## Densities of states near the Fermi level of crystals that contain tantalum

For 15 crystals that contain tantalum, the table gives the densities of states near the Fermi level. These values come from calculations with LDA, carried out in FLEUR. The structures used here were not relaxed with the same method. They had been relaxed earlier with PBE. The column for mean atomic mass is determined by the formula alone, not by the calculations.

```json
[
  {"crystal": "TaVC2", "structure": "P4/mmm", "mean atomic mass (u)": 63.98, "DOS within 0.2 eV of the Fermi level (states/eV per atom)": 0.51},
  {"crystal": "Zr2TaC3", "structure": "I4/mmm", "mean atomic mass (u)": 66.57, "DOS within 0.2 eV of the Fermi level (states/eV per atom)": 0.25},
  {"crystal": "Ta2Nb3N5", "structure": "R-3m", "mean atomic mass (u)": 71.07, "DOS within 0.2 eV of the Fermi level (states/eV per atom)": 0.46},
  {"crystal": "TaCuS2", "structure": "P6_3mc", "mean atomic mass (u)": 77.15, "DOS within 0.2 eV of the Fermi level (states/eV per atom)": 0.05},
  {"crystal": "TaSi2", "structure": "P6_422", "mean atomic mass (u)": 79.04, "DOS within 0.2 eV of the Fermi level (states/eV per atom)": 0.37},
  {"crystal": "Ta2Nb3P5", "structure": "R-3m", "mean atomic mass (u)": 79.55, "DOS within 0.2 eV of the Fermi level (states/eV per atom)": 0.69},
  {"crystal": "TaGe2B", "structure": "R3m", "mean atomic mass (u)": 84.25, "DOS within 0.2 eV of the Fermi level (states/eV per atom)": 0.77},
  {"crystal": "TiTaGe4", "structure": "F222", "mean atomic mass (u)": 86.56, "DOS within 0.2 eV of the Fermi level (states/eV per atom)": 0.35},
  {"crystal": "TaNbAsP", "structure": "Imm2", "mean atomic mass (u)": 94.94, "DOS within 0.2 eV of the Fermi level (states/eV per atom)": 0.17},
  {"crystal": "Hf3TaN4", "structure": "R-3m", "mean atomic mass (u)": 96.56, "DOS within 0.2 eV of the Fermi level (states/eV per atom)": 0.35},
  {"crystal": "Ta2W2C3N", "structure": "Fmm2", "mean atomic mass (u)": 97.45, "DOS within 0.2 eV of the Fermi level (states/eV per atom)": 0.38},
  {"crystal": "TaN", "structure": "P-62m", "mean atomic mass (u)": 97.48, "DOS within 0.2 eV of the Fermi level (states/eV per atom)": 0.10},
  {"crystal": "TaMo2", "structure": "Fmmm", "mean atomic mass (u)": 124.28, "DOS within 0.2 eV of the Fermi level (states/eV per atom)": 0.53},
  {"crystal": "Ta2C", "structure": "CdI2 type", "mean atomic mass (u)": 124.64, "DOS within 0.2 eV of the Fermi level (states/eV per atom)": 0.24},
  {"crystal": "TaW", "structure": "P4/nmm", "mean atomic mass (u)": 182.39, "DOS within 0.2 eV of the Fermi level (states/eV per atom)": 0.62}
]
```

The highest density of states near the Fermi level in the table belongs to TaGe2B, at 0.77 states/eV per atom, and the lowest to TaCuS2, at 0.05 states/eV per atom. Knowing the density of states near the Fermi level of a crystal in this table tells us little about its mean atomic mass.